Net spin moment per atom and formation energy across a set of crystals that contain arsenic

Using PBE calculations run in GPAW, the net spin moment per atom and formation energy were determined for 12 crystals that contain arsenic. The results are shown below. The mean atomic mass given in the table is not a calculated result but follows directly from the chemical formula.

```
crystal,structure,net moment per atom (μB),mean atomic mass (u),formation energy (eV/atom)
Mn4SbAs3,P-6m2,1.452,70.8,-0.1431
MnRuAs,P-62m,1.329,77.0,-0.1664
MnCdAsI,P3m1,1.105,92.3,-0.0552
VMnAs2,P-3m1,0.858,63.9,-0.3324
Mn2Cu2SbAs,P4mm,0.688,72.3,-0.0204
FeMoAs2,Pmn2_1,0.507,75.4,-0.1795
MnSnAs2O8,C2/m,0.416,37.6,-1.2866
MgVAs2,P6_3/mmc,0.205,56.3,-0.3525
MgVAsP,P-3m1,0.183,45.3,-0.4351
TiAl2GaSb2As2,Pmm2,0.125,70.6,-0.1766
Li2TiCoAs2,P-4m2,0.123,45.1,-0.6567
Ru2PbAs2H2O10,C2/m,0.118,42.4,-0.9975
```

Of the crystals listed, Mn4SbAs3 has the largest net spin moment per atom (1.452 μB), while the smallest net spin moment per atom belongs to Ru2PbAs2H2O10 (0.118 μB). Sorting the crystals by net spin moment per atom reveals a general tendency for the mean atomic mass to be higher where the net spin moment per atom is larger. Comparing MnSnAs2O8 with TiAl2GaSb2As2 shows a departure from the tendency: MnSnAs2O8 has the larger net spin moment per atom (0.416 μB versus 0.125 μB) but the lower mean atomic mass (37.6 u versus 70.6 u). TiAl2GaSb2As2 and Li2TiCoAs2 have almost the same net spin moment per atom, 0.125 μB and 0.123 μB, yet their values of the mean atomic mass differ clearly, at 70.6 u and 45.1 u. The 6 crystals that contain manganese have a mean net spin moment per atom of 0.975 μB, while the mean for the remaining crystals is 0.210 μB.